### Crystals that contain silicon: mean nearest-neighbour distance, density of states near the Fermi level and density

The table lists the mean nearest-neighbour distance, density of states near the Fermi level and density of 11 crystals that contain silicon, which we calculate with rSCAN in GPAW 26.7.0.

\begin{tabular}{lrrrr}
\hline
crystal & structure & mean nearest-neighbour distance (Å) & DOS within 0.2 eV of the Fermi level (states/eV per atom) & density (g/cm³) \\
\hline
Ni2AuPtSi2 & P3m1 & 2.32 & 0.368 & 11.147 \\
WSi2 & I4/mmm & 2.59 & 0.069 & 9.862 \\
MnSi & CsCl type & 2.40 & 0.910 & 6.442 \\
MoSi2 & I4/mmm & 2.59 & 0.072 & 6.277 \\
NiSi2 & fluorite & 2.33 & 0.272 & 4.872 \\
VSi2 & P6\_422 & 2.48 & 0.542 & 4.708 \\
SiGe & NiAs type & 2.61 & 0.341 & 4.692 \\
VSi2 & I4/mmm & 2.55 & 0.387 & 4.679 \\
YSi2 & P6/mmm & 2.59 & 0.576 & 4.220 \\
SiC & rock salt & 2.01 & 0.099 & 4.076 \\
Si5C & P3m1 & 2.13 & 0.065 & 2.520 \\
\hline
\end{tabular}

The density does not follow the mean nearest-neighbour distance in any clear way here. At 2.61 Å, the mean nearest-neighbour distance of SiGe exceeds that of every other crystal here, and at 2.01 Å, the mean nearest-neighbour distance of SiC falls below all the rest.